**The formation energies of crystals of space group P3m1 that contain sulfur**

The table below gives the formation energies of 8 crystals of space group P3m1 that contain sulfur, calculated with PBE+D3(BJ) in GPAW 26.7.0. The mean atomic mass is not a calculated result but follows from the formula.

| crystal | formation energy (eV/atom) | mean atomic mass (u) |
|---|---|---|
| Zr3TiSe7S | -1.323 | 76 |
| VW3SeS7 | -0.933 | 75 |
| Ge4SeS7 | -0.341 | 49 |
| Sn4TeSe3S4 | -0.405 | 81 |
| In2CdAg2S5 | -0.315 | 72 |
| Nb2WMoS8 | -1.073 | 60 |
| TiSn2Se2S4 | -0.734 | 63 |
| TaSn2Se2S4 | -0.626 | 78 |

Judged from this table, formation energy and mean atomic mass are not related in any obvious manner. The highest formation energy in the table belongs to In2CdAg2S5, at -0.315 eV/atom, and the lowest to Zr3TiSe7S, at -1.323 eV/atom.